For 13 point defects in crystals that contain tantalum we collect here the outward shift of the neighbours, defect formation energy and density of states near the Fermi level, obtained from calculations with PBEsol in VASP 6.6.1.

<table>
<tr><th>crystal</th><th>crystal structure</th><th>defect</th><th>mean outward shift of neighbours (Å)</th><th>defect formation energy (eV)</th><th>DOS within 0.4 eV of the Fermi level (states/eV per atom)</th></tr>
<tr><td>TaSiC2</td><td>P3m1</td><td>Si vacancy (site 2 of 4), cell of 47 atoms</td><td>0.5</td><td>6.667</td><td>0.32</td></tr>
<tr><td>TaMoC2</td><td>P-6m2</td><td>Mo vacancy, cell of 35 atoms</td><td>0.2</td><td>6.179</td><td>0.45</td></tr>
<tr><td>TaNb3N4</td><td>Cm</td><td>Nb vacancy (site 2 of 3), cell of 23 atoms</td><td>0.1</td><td>3.575</td><td>0.23</td></tr>
<tr><td>HfTa4C5</td><td>C2/m</td><td>C vacancy (next to 6 Ta), cell of 29 atoms</td><td>0.1</td><td>0.562</td><td>0.30</td></tr>
<tr><td>ZrTaC2</td><td>R-3m</td><td>Zr vacancy, cell of 27 atoms</td><td>0.1</td><td>6.569</td><td>0.23</td></tr>
<tr><td>Ta4NbC5</td><td>R-3m</td><td>C vacancy (site 3 of 3), cell of 39 atoms</td><td>0.0</td><td>0.617</td><td>0.34</td></tr>
<tr><td>TaNbN2</td><td>P-3m1</td><td>N vacancy (next to 6 Nb), cell of 31 atoms</td><td>0.0</td><td>3.243</td><td>0.34</td></tr>
<tr><td>Ta2W2MoN5</td><td>P3m1</td><td>N vacancy (site 4 of 5), cell of 39 atoms</td><td>0.0</td><td>2.019</td><td>0.38</td></tr>
<tr><td>Ti2TaNbRu4</td><td>R-3m</td><td>Nb-on-Ru antisite (next to 1 Nb, 3 Ta and 4 Ti), cell of 32 atoms</td><td>0.0</td><td>-0.071</td><td>0.77</td></tr>
<tr><td>TaNbCN</td><td>P3m1</td><td>C-on-N antisite (next to 3 Nb and 3 Ta), cell of 32 atoms</td><td>0.0</td><td>1.177</td><td>0.36</td></tr>
<tr><td>TiTaRu2</td><td>P4/mmm</td><td>Ta vacancy, cell of 31 atoms</td><td>-0.1</td><td>1.295</td><td>0.46</td></tr>
<tr><td>TaRu3</td><td>Cu3Au type</td><td>Ta vacancy, cell of 31 atoms</td><td>-0.1</td><td>4.736</td><td>1.15</td></tr>
<tr><td>Ta</td><td>bcc</td><td>Ta vacancy, cell of 31 atoms</td><td>-0.1</td><td>3.010</td><td>1.18</td></tr>
</table>

Crystals with a higher density of states near the Fermi level mostly show a smaller outward shift of the neighbours, even if a few do not follow this pattern. A counterexample is provided by the Mo vacancy in TaMoC2 and the C vacancy in Ta4NbC5. With a density of states near the Fermi level of 0.45 states/eV per atom, the Mo vacancy in TaMoC2 lies above the C vacancy in Ta4NbC5 at 0.34 states/eV per atom, but its outward shift of the neighbours, at 0.2 Å, is larger than the 0.0 Å found for the C vacancy in Ta4NbC5. If we separate out the 3 crystals that contain ruthenium, their mean density of states near the Fermi level comes to 0.79 states/eV per atom, while the rest average 0.41 states/eV per atom.

Here the defects carry no charge, and their energies assume that atoms are exchanged with the pure elements.